The table below gives the formation energy, shear modulus, longitudinal speed of sound and elastic constant C12 of 7 crystals of space group I-42m. I calculated all values with MACE-MPA-0 in MACE.

```
crystal     formation energy (eV/atom)  shear modulus (GPa)  longitudinal speed of sound (km/s)  C12 (GPa)
ScGaAg2S4                      -0.7967                   13                                4.20      56.80
GaAgHg2Te4                     -0.2537                   13                                2.83      29.72
GaCd2AgS4                      -0.5872                   17                                4.05      46.95
Zn2AlCuTe4                     -0.4301                   21                                3.76      36.91
Mg2ZnHgS4                      -0.9415                   21                                4.66      51.27
ZnBeSi2As4                     -0.1896                   37                                5.41      58.85
MgBe3O4                        -2.7632                   96                               10.13     133.27
```

Crystals with a higher shear modulus mostly have a higher longitudinal speed of sound as well. Zn2AlCuTe4 does not fit this tendency: its shear modulus is higher than that of ScGaAg2S4 (21 GPa against 13 GPa), yet its longitudinal speed of sound is lower (3.76 km/s against 4.20 km/s). Crystals that contain gallium, of which there are 3, average 14 GPa in shear modulus, while the others average 44 GPa.